### Shear modulus, elastic constant C12 and maximum zone-centre phonon frequency without LO shift in crystals that contain aluminium, computed values

The table lists shear modulus, elastic constant C12 and maximum zone-centre phonon frequency without LO shift for 11 crystals that contain aluminium, all calculated at the MACE-MPA-0 level with MACE. Whether each crystal can actually be made is not settled by these calculations. Some are only on paper.

| crystal | structure | shear modulus (GPa) | C12 (GPa) | max. phonon at Γ, no LO shift (cm⁻¹) |
|---|---|---|---|---|
| Al5Co2PtRu2 | P4mm | 99.69 | 137 | 357 |
| AlNiRu | P3m1 | 86.56 | 142 | 335 |
| LaYAl2O6 | P-3m1 | 35.46 | 138 | 840 |
| Al3Fe2 | I4/mmm | 97.89 | 118 | 365 |
| AlAs | wurtzite | 34.47 | 66 | 327 |
| AlPtMo6 | Pm-3 | 90.74 | 176 | 299 |
| Al2Fe3Mo3 | R-3m | 46.03 | 145 | 303 |
| Al7Sb3P4 | R3m | 31.16 | 50 | 425 |
| AlIn2BSb4 | P-4m2 | 18.48 | 24 | 374 |
| Mg2AlAgS4 | I-42m | 18.40 | 53 | 407 |
| Al6P2C3 | R-3m | 45.36 | 92 | 750 |

At 176 GPa, the elastic constant C12 of AlPtMo6 is the highest in the set, while AlIn2BSb4 sits at the bottom with 24 GPa. Broadly, where the elastic constant C12 is higher, the shear modulus is higher too.

Al2Fe3Mo3 and Al5Co2PtRu2 go against this: Al2Fe3Mo3 has the higher elastic constant C12 (145 GPa against 137 GPa), yet its shear modulus is lower, 46.03 GPa against 99.69 GPa. Compare Al5Co2PtRu2 and LaYAl2O6. Their elastic constants C12 almost match (137 GPa, 138 GPa), while their shear moduli differ clearly (99.69 GPa, 35.46 GPa).